### The minimum optical phonon frequency and band gap of crystals of three elements from calculation

The table lists the minimum optical phonon frequency and band gap of 11 crystals of three elements. I calculated all values with PBE in VASP.

```
crystal   structure  min. optical phonon at Γ (cm⁻¹)  band gap (eV)
Mg4HfN4       P-43m                           193.99            2.3
Al2CO           R3m                           186.47            0.0
TaNbB2         R-3m                           183.31            0.0
InAlN2       Pmn2_1                           101.02            1.0
Ca3PN         Pm-3m                            91.31            0.8
BeGa2O4      P2_1/m                            75.28            2.6
Zn5TeS4       I-4m2                            48.98            0.9
Cs3RbCl4       Cmmm                            26.52            4.9
Ti3SiGe4      P-43m                           −34.17            0.0
In2TeO2      I4/mmm                           −54.15            0.0
CsAgF2       P4/mmm                          −161.49            1.5
```

At the top of the minimum optical phonon frequency range is Mg4HfN4 with 193.99 cm⁻¹, and at the bottom is CsAgF2 with −161.49 cm⁻¹. The minimum optical phonon frequency does not follow the band gap in any clear way here. Any negative frequency in this table is an imaginary frequency. Its presence means that the structure is not stable in its current form.